# Formation energy, band gap and volume per atom for a set of crystals of space group P4/mmm that contain oxygen

Using VASP 6.6.1 at the r2SCAN level, we obtained the formation energy, band gap and volume per atom of 12 crystals of space group P4/mmm that contain oxygen, as listed below. From the formula alone, the mean atomic mass is fixed, so it is not a computed result.

| crystal | formation energy (eV/atom) | mean atomic mass (u) | band gap (eV) | volume per atom (Å³) |
|---|---|---|---|---|
| Sr6GaBiO2 | -1.605 | 83.64 | 0.00 | 27.129 |
| RbHf2InO6 | -2.834 | 65.33 | 1.99 | 14.933 |
| Ba2ScBiO6 | -2.653 | 62.46 | 0.00 | 14.955 |
| RbHf2GaO6 | -2.928 | 60.82 | 2.19 | 14.408 |
| Sr2LaTaO6 | -3.027 | 59.11 | 0.00 | 16.157 |
| RbHf2AlO6 | -3.212 | 56.54 | 2.95 | 14.196 |
| Sr2NbInO6 | -2.845 | 47.90 | 0.46 | 13.800 |
| La2YAl3O9 | -3.649 | 39.44 | 3.76 | 10.551 |
| K3TaV2O9 | -2.531 | 36.27 | 0.26 | 11.612 |
| LiLaTi2O6 | -3.333 | 33.76 | 2.46 | 11.617 |
| CrMoO6 | -1.546 | 30.49 | 0.00 | 12.719 |
| NaCuO2 | -0.931 | 29.63 | 0.00 | 11.090 |

Of all entries, Sr6GaBiO2 has the largest volume per atom (27.129 Å³) and La2YAl3O9 the smallest (10.551 Å³). With few exceptions, the mean atomic mass is higher where the volume per atom is larger. For CrMoO6 and La2YAl3O9, the trend does not hold: the volume per atom is 12.719 Å³ for CrMoO6 and 10.551 Å³ for La2YAl3O9, whereas the mean atomic mass is 30.49 u and 39.44 u, respectively, so the mean atomic mass of CrMoO6 is lower. Likewise, Sr2LaTaO6 shows a larger volume per atom than RbHf2InO6 (16.157 Å³ and 14.933 Å³, respectively) but a mean atomic mass that is lower (59.11 u against 65.33 u). For RbHf2AlO6 14.196 Å³, RbHf2GaO6 14.408 Å³, RbHf2InO6 14.933 Å³, each step down the group raises the volume per atom. A mean volume per atom of 19.029 Å³ is found for the 3 crystals that contain strontium, and one of 12.898 Å³ for all others.

Not all of these crystals are necessarily accessible, since calculations of this kind do not address whether they can be made, and some exist only on paper.